### Results of a calculation of ionisation energy and band gap for films with (010) faces

We calculated the ionisation energy and band gap of 14 films with (010) faces with HSE06 as implemented in VASP, and the table that follows reports the values obtained. The crystal structures were taken from an earlier relaxation with PBE.

```
crystal           crystal structure    film  ionisation energy (eV)  band gap (eV)
AlGa2As2N(010)                 Imm2   3.8 Å                   4.975          1.524
Ge2TeS(010)                      Cm  16.1 Å                   5.185          1.292
Ge5Te3SeS(010)                   Cm   8.2 Å                   5.217          1.322
Ge3TeSeS(010)                    Cm   8.0 Å                   5.347          1.437
AlIn4As5(010)                    Cm   8.6 Å                   5.426          1.609
SnS(010)                       Pnma   4.0 Å                   5.491          1.863
Al4SbAsP2(010)                   Cm  10.1 Å                   5.679          1.343
Al2Ga2InAs5(010)                 Cm   4.1 Å                   5.835          2.393
MgSiP2(010)                  Pna2_1   8.1 Å                   6.098          2.319
BiSeI(010)                     Pnma   8.4 Å                   6.315          2.640
Mg2ZnCdO4(010)                   Cm   6.7 Å                   6.773          3.213
Si2N2O(010)                  Cmc2_1   8.3 Å                   7.481          4.325
KCdCl3(010)                    Pnma   8.1 Å                   8.114          5.070
SiGeO4(010)                P2_12_12   9.4 Å                   8.732          4.917
```

A general tendency emerges from the data, in that a larger band gap is usually found in crystals with a higher ionisation energy. One pair that departs from this trend is Ge5Te3SeS(010) and AlGa2As2N(010). Although the ionisation energy of Ge5Te3SeS(010) is higher (5.217 eV compared with 4.975 eV), its band gap of 1.322 eV is smaller than the 1.524 eV found for AlGa2As2N(010). The mean ionisation energy amounts to 7.662 eV among the 3 crystals that contain oxygen and to 5.789 eV among the remaining ones. Of all the crystals listed, SiGeO4(010) shows the highest ionisation energy (8.732 eV) and AlGa2As2N(010) the lowest (4.975 eV).